Nitrogen-doped crystals compared by substitution energy and density of states near the Fermi level

Here we compare 9 nitrogen-doped crystals by their substitution energy and density of states near the Fermi level. The values are not measured but calculated, with r2SCAN+D3(BJ) in VASP.

```
crystal      crystal structure                     defect  substitution energy (eV)  DOS within 0.4 eV of the Fermi level (states/eV per atom)
Pt3Te2Se2S2               P3m1  N-doped, cell of 36 atoms                     3.523                                                      0.241
CdSn5O6                   Pmm2  N-doped, cell of 24 atoms                     3.422                                                      0.094
SnO                     P4/nmm  N-doped, cell of 32 atoms                     3.282                                                      0.083
VWSe2S2                   P3m1  N-doped, cell of 24 atoms                     1.644                                                      0.202
Ta2CuS4                   P3m1  N-doped, cell of 28 atoms                     1.482                                                      0.362
TiPtS4                   P-3m1  N-doped, cell of 24 atoms                     1.416                                                      0.155
TaReMo2S8                 Pmm2  N-doped, cell of 24 atoms                     1.371                                                      0.356
TaWS4                    P-3m1  N-doped, cell of 36 atoms                     1.339                                                      0.318
NbS2                 CdI2 type  N-doped, cell of 27 atoms                     0.753                                                      0.418
```

Looking down the column for density of states near the Fermi level, we find the highest value for N-doped NbS2 (0.418 states/eV per atom) and the lowest for N-doped SnO (0.083 states/eV per atom). Crystals with a higher density of states near the Fermi level mostly have a lower substitution energy.

An exception is N-doped Pt3Te2Se2S2: its density of states near the Fermi level is higher than that of N-doped SnO (0.241 states/eV per atom against 0.083 states/eV per atom), yet its substitution energy is higher (3.523 eV against 3.282 eV). A similar departure is seen with N-doped Ta2CuS4 and N-doped TaWS4. The density of states near the Fermi level of N-doped Ta2CuS4 is higher than that of N-doped TaWS4, 0.362 states/eV per atom against 0.318 states/eV per atom, but its substitution energy, 1.482 eV, is higher than that of N-doped TaWS4, which is 1.339 eV. The 3 crystals that contain tantalum have a mean density of states near the Fermi level of 0.345 states/eV per atom, the others one of 0.199 states/eV per atom. These are neutral defects, and the energies quoted assume that atoms are exchanged with the pure elements.